I calculated the maximum atomic spin moments of 6 crystals of three elements with AM05, using Quantum ESPRESSO 7.5, and collected the results in the following table. No calculation was needed for the mean atomic mass, as it was obtained from the formula of each crystal.

```
crystal            max. spin moment of an atom (μB)  mean atomic mass (u)
AlFe3C (Pm-3m)                                 0.52                    41
FeNi2Pt (P-3m1)                                2.69                    92
FeCoNi2 (P-3m1)                                2.41                    58
Mn3InC (Pm-3m)                                 1.25                    58
NbMn2Al (Heusler)                              1.12                    57
Fe2CoPd (P4/mmm)                               2.76                    69
```

Fe2CoPd came out with the largest maximum atomic spin moment, 2.76 μB, and AlFe3C with the smallest maximum atomic spin moment, 0.52 μB. When the crystals were compared, those with a higher mean atomic mass mostly also had a larger maximum atomic spin moment.

FeNi2Pt and Fe2CoPd went against this. With 92 u, FeNi2Pt had a higher mean atomic mass than Fe2CoPd, which had 69 u. Even so, the maximum atomic spin moment of FeNi2Pt, 2.69 μB, was smaller than that of Fe2CoPd, 2.76 μB. For FeCoNi2 and NbMn2Al, the mean atomic mass was nearly equal, 58 u against 57 u, yet the maximum atomic spin moment differed clearly, 2.41 μB against 1.12 μB.